Calculations with PET-OMat-S in UPET give the mean nearest-neighbour distance and surface energy for the 8 films that contain phosphorus in the table below.

\begin{tabular}{lrrrr}
\hline
crystal & crystal structure & film & mean nearest-neighbour distance (Å) & surface energy (J/m²) \\
\hline
ZrNiP2(100) & P4/nmm & 5.4 Å & 2.3952 & 1.519 \\
AlGa2P3(100) & C2 & 5.8 Å & 2.3567 & 0.874 \\
TaWMoP3(11-20) & P3m1 & 4.8 Å & 2.4206 & 2.068 \\
AlGa2B2P5(11-20) & R3m & 7.2 Å & 2.1349 & 0.570 \\
Ta2AsP(010) & Imm2 & 8.6 Å & 2.5319 & 2.487 \\
Al4AsP3(010) & Cm & 9.8 Å & 2.3681 & 0.836 \\
LiZrSiP(100) & P4/nmm & 5.3 Å & 2.4536 & 1.735 \\
AlInAsP(11-20) & P3m1 & 6.1 Å & 2.4278 & 0.594 \\
\hline
\end{tabular}

The mean nearest-neighbour distance is largest for Ta2AsP(010), at 2.5319 Å, and smallest for AlGa2B2P5(11-20), at 2.1349 Å. If we compare two crystals, the one with the higher surface energy will in most cases also have the larger mean nearest-neighbour distance. ZrNiP2(100) and AlInAsP(11-20) go against the tendency. Although the surface energy of ZrNiP2(100) is higher (1.519 J/m² versus 0.594 J/m²), its mean nearest-neighbour distance is smaller than that of AlInAsP(11-20) (2.3952 Å versus 2.4278 Å).